# Maximum shift of a host atom and outward shift of the neighbours of point defects in crystals that contain gallium

This table holds 15 point defects in crystals that contain gallium. For each one it gives the maximum shift of a host atom and outward shift of the neighbours, as calculated with SevenNet-l3i5+D3(BJ) in SevenNet 0.13.0.

```
crystal	crystal structure	defect	max. shift of a host atom (Å)	mean outward shift of neighbours (Å)
Ga2TeSe	P3m1	Se-on-Te antisite (site 1 of 2), cell of 32 atoms	0.078	-0.076
GaAlP2	P-4m2	Al-on-Ga antisite, cell of 32 atoms	0.015	-0.015
Al4GaSb2As3	R3m	Sb-on-Al antisite (site 1 of 4), cell of 30 atoms	0.243	0.217
GaAlAs2	R3m	As-on-Ga antisite, cell of 28 atoms	0.060	0.057
GaIn3Se2S2	R3m	In vacancy (next to 1 Ga and 3 S), cell of 31 atoms	1.373	0.047
Sc3GaN4	P-43m	Sc vacancy, cell of 31 atoms	0.245	0.232
Ga3InAs4	R3m	Ga-on-In antisite, cell of 32 atoms	0.159	-0.122
AlGaInN3	P3m1	N vacancy (next to 1 Al and 3 In), cell of 35 atoms	0.233	-0.127
Ga3SbAs2	Imm2	Sb-on-Ga antisite (next to 2 As and 2 Sb), cell of 30 atoms	0.307	0.181
Ga3AlN4	P3m1	N vacancy (site 4 of 4), cell of 31 atoms	0.158	-0.123
Sc2AlGaO6	R3	Sc vacancy (site 2 of 2), cell of 39 atoms	0.228	0.150
GaIn3Te2Se2	P3m1	Te-on-Se antisite (site 1 of 2), cell of 32 atoms	0.085	0.084
AlGaIn3N5	R3m	N vacancy (site 3 of 5), cell of 29 atoms	0.310	0.162
Ga3In2Sb5	R3m	In vacancy (site 2 of 2), cell of 29 atoms	0.463	-0.449
Ga2AsP	R3m	P vacancy (site 2 of 2), cell of 31 atoms	0.228	-0.109
```

The maximum shift of a host atom is largest for the In vacancy in GaIn3Se2S2 (1.373 Å) and smallest for the Al-on-Ga antisite in GaAlP2 (0.015 Å). Knowing the maximum shift of a host atom of a crystal here does not tell us much about its outward shift of the neighbours. Of the crystals here, 3 contain selenium. For them the mean maximum shift of a host atom is 0.512 Å, against 0.221 Å for the others.